Below are the gap between filled and empty levels and maximum atomic spin moment of 6 point defects in crystals that contain tantalum, as calculated using PBEsol in the unnamed plane-wave code.

```
crystal    crystal structure                                      defect  gap between filled and empty levels (eV)  max. spin moment of an atom (μB)
Ta2VO6              P4_2/mnm                  Bi-doped, cell of 36 atoms                                      0.00                             1.730
KNaTa2O6              P4/mmm                   N-doped, cell of 40 atoms                                      0.31                             0.521
LuYTa2O8                  C2  middle pair of N dopants, cell of 24 atoms                                      0.31                             1.077
TaSbO5                    Pm                   N-doped, cell of 28 atoms                                      1.09                             0.673
TaNbAl2O8                 Cm                  Zn-doped, cell of 36 atoms                                      0.23                             0.250
TaNbO5                  P2/m                   P-doped, cell of 28 atoms                                      0.78                             0.415
```

Comparing maximum atomic spin moment with gap between filled and empty levels across the table shows no obvious pattern. Of the crystals listed, N-doped TaSbO5 has the largest gap between filled and empty levels (1.09 eV) and Bi-doped Ta2VO6 the smallest (0.00 eV).